Listed here are 15 films with (100) faces that contain lead with their band gap, surface energy and ionisation energy, calculated with PBE in GPAW.

```
crystal          crystal structure    film  band gap (eV)  surface energy (J/m²)  ionisation energy (eV)
Ge3SnPb2(100)                I-4m2   4.5 Å           0.33                  0.445                   4.359
CaPbO2(100)                   Pmma   7.4 Å           1.44                  0.345                   3.245
SiGe2Pb(100)                Pmn2_1   8.4 Å           0.19                  0.668                   4.607
Pb6SeS5(100)                  C2/m  19.2 Å           0.18                  0.379                   4.278
Si2PbC3(100)                  Imm2   9.8 Å           0.19                  1.972                   5.040
SnPb4Te4Se(100)               Imm2   9.1 Å           0.67                  0.176                   4.525
Pb5Se4S(100)                  Immm   4.4 Å           1.47                  0.165                   4.813
Pb3TeSe2(100)                 Immm  12.8 Å           1.00                  0.119                   4.559
TiSnPb2O6(100)                I4/m   5.7 Å           2.47                  0.304                   4.551
CsPbBr3(100)                I4/mcm   4.2 Å           1.91                  0.170                   5.889
Pb3SeS2(100)                  C2/m  12.9 Å           1.00                  0.243                   4.601
Pb4TeS3(100)                  C2/m  21.3 Å           0.70                  0.326                   5.113
Pb5TeS4(100)                  C2/m  12.4 Å           0.78                  0.307                   4.566
Pb5SeS4(100)                  C2/m   6.2 Å           0.71                  0.401                   4.684
Cd4PbSe5(100)                 Imm2   6.6 Å           1.26                  0.245                   5.190
```

We find no clear link between the ionisation energy and the band gap here. The ionisation energy is highest for CsPbBr3(100) and lowest for CaPbO2(100).